Calculations with PBE+D3(BJ), run in CP2K, provide the band gap and formation energy of the 8 crystals that contain lithium listed below.

| crystal | band gap (eV) | formation energy (eV/atom) |
|---|---|---|
| LiSiNO (Pca2_1) | 5.66 | −1.9706 |
| LiGaO2 (P4/mmm) | 0.81 | −1.9028 |
| LiAgO (half-Heusler) | 0.00 | −0.6907 |
| Li3Bi (Fm-3m) | 0.26 | −0.5891 |
| K3LiGe4 (Pnma) | 1.12 | −0.2805 |
| LiPb (Fdd2) | 0.00 | −0.2345 |
| Li2In3Ag3 (Cm) | 0.00 | −0.1936 |
| Li2Al3Ga (Pmmm) | 0.00 | 0.1200 |

Splitting the table into the 3 crystals that contain oxygen and the remainder gives mean band gaps of 2.16 eV and 0.28 eV, respectively. As a rule, those crystals whose formation energy is higher have a band gap that is smaller. An exception is K3LiGe4 compared with LiAgO. Its formation energy is higher: −0.2805 eV/atom versus −0.6907 eV/atom. Its band gap is larger: 1.12 eV versus 0.00 eV.

With PBE+D3(BJ), band gaps typically come out smaller than measured.